For 8 crystals of three elements, the formation energy and maximum atomic spin moment were computed with PBE in VASP 6.6.1. The table shows them.

```
crystal     structure  formation energy (eV/atom)  max. spin moment of an atom (μB)
Mn2InCu3       Cmc2_1                       0.173                              3.79
CrSnPb           C222                       0.270                              3.20
LaMnC2           P4_1                      −0.172                              2.37
V6Fe11B5         C2/m                      −0.233                              1.92
Ti6Ga16Fe7     I4/mmm                      −0.264                              1.66
Zr2Co3Ni         R-3m                      −0.345                              0.44
Nb3Co2Rh3        Pbam                      −0.258                              0.31
HfNiAs           Pnma                      −0.793                              0.00
```

Crystals with a higher formation energy mostly have a larger maximum atomic spin moment as well, though not without exceptions. Not every pair follows the tendency. CrSnPb has a higher formation energy than Mn2InCu3 (0.270 eV/atom against 0.173 eV/atom), yet its maximum atomic spin moment of 3.20 μB is smaller than the 3.79 μB of Mn2InCu3. CrSnPb has the highest formation energy in the table (0.270 eV/atom). The lowest formation energy belongs to HfNiAs (−0.793 eV/atom).